Crystals of three elements: band gaps

Here are 8 crystals of three elements together with their band gaps. These values are calculated, not measured: the method is DD-PBE0, and the program is VASP. A relaxation with r2SCAN+D3(BJ) provided the crystal structures for these calculations. The mean atomic mass listed here follows from the formula and does not depend on the calculations.

\begin{tabular}{lrrr}
\hline
crystal & structure & band gap (eV) & mean atomic mass (u) \\
\hline
Te2H16C11 & P-1 & 1.93 & 14 \\
ZrPt3S8 & P-3m1 & 1.22 & 78 \\
H16C11O2 & P-1 & 5.90 & 6 \\
H16C11S2 & P-1 & 3.95 & 7 \\
H5C9Cl & P-1 & 2.52 & 10 \\
WSeS & C2/m & 1.38 & 98 \\
H16Se2C11 & P-1 & 3.46 & 11 \\
ZrHf3S8 & P-3m1 & 1.72 & 74 \\
\hline
\end{tabular}

- Of all the crystals listed, H16C11O2 has the largest band gap, 5.90 eV, while ZrPt3S8 has the smallest, 1.22 eV.
- Comparing the columns, crystals with a higher mean atomic mass mostly have a smaller band gap.
- An exception appears with WSeS and ZrPt3S8. Although WSeS has the higher mean atomic mass (98 u against 78 u), its band gap of 1.38 eV is larger than the 1.22 eV of ZrPt3S8.
- The 5 crystals that contain carbon have a mean band gap of 3.55 eV. For the others, the mean is 1.44 eV.